The table below lists the maximum shift of a host atom and defect formation energy of 21 hydrogen interstitials, calculated with SevenNet-l3i5 in SevenNet 0.13.0.

| crystal | crystal structure | defect | max. shift of a host atom (Å) | defect formation energy (eV) |
|---|---|---|---|---|
| InBiO3 | R32 | H interstitial, cell of 31 atoms | 0.685 | 0.28 |
| GeSnO4 | Cmmm | H interstitial, cell of 25 atoms | 0.241 | 0.53 |
| SiGe5N8 | Pm | H interstitial, cell of 29 atoms | 0.307 | 0.73 |
| TiNbPb2O6 | P4/mmm | H interstitial, cell of 31 atoms | 0.749 | 1.19 |
| Sr2TiTaO6 | P4/mmm | H interstitial, cell of 31 atoms | 0.191 | 2.44 |
| IrRu | WC type | H interstitial, cell of 37 atoms | 0.080 | 1.14 |
| MgAlGaO4 | Imma | H interstitial, cell of 29 atoms | 0.289 | 2.63 |
| Pt | I4/mmm | H interstitial, −1% biaxial strain in the (001) plane, cell of 28 atoms | 0.103 | 1.18 |
| TaCu | R-3m | H interstitial, cell of 33 atoms | 0.179 | -0.39 |
| Ga4Sb3P | Amm2 | H interstitial, cell of 33 atoms | 0.509 | 0.48 |
| In2SiGeO7 | Cm | H interstitial, cell of 34 atoms | 0.886 | 0.04 |
| BN | wurtzite | H interstitial, cell of 37 atoms | 0.402 | 1.94 |
| Re2W | P-3m1 | H interstitial, cell of 25 atoms | 0.103 | 0.33 |
| ZrN | rock salt | H interstitial, cell of 33 atoms | 0.151 | 1.24 |
| ZrAs | P6_3/mmc | H interstitial, cell of 33 atoms | 0.195 | 0.41 |
| WGe2 | I4/mmm | H interstitial, cell of 28 atoms | 0.189 | 0.97 |
| Hf3TiO8 | I-42m | H interstitial, cell of 25 atoms | 0.427 | 1.58 |
| BaMg4Si3 | P4/mmm | H interstitial, cell of 33 atoms | 0.093 | 0.83 |
| SiGe7 | Amm2 | H interstitial, cell of 33 atoms | 0.419 | 0.85 |
| Sc2AlGaO6 | Cm | H interstitial, cell of 31 atoms | 0.240 | 1.14 |
| ZnS | zinc blende | H interstitial, cell of 33 atoms | 0.545 | 1.07 |

The highest defect formation energy in the table belongs to the H interstitial in MgAlGaO4 (2.63 eV), the lowest to the H interstitial in TaCu (-0.39 eV). Knowing the defect formation energy of a crystal here tells you little about its maximum shift of a host atom. We treat the defects as neutral and take the pure elements as the source and sink of atoms for their energies.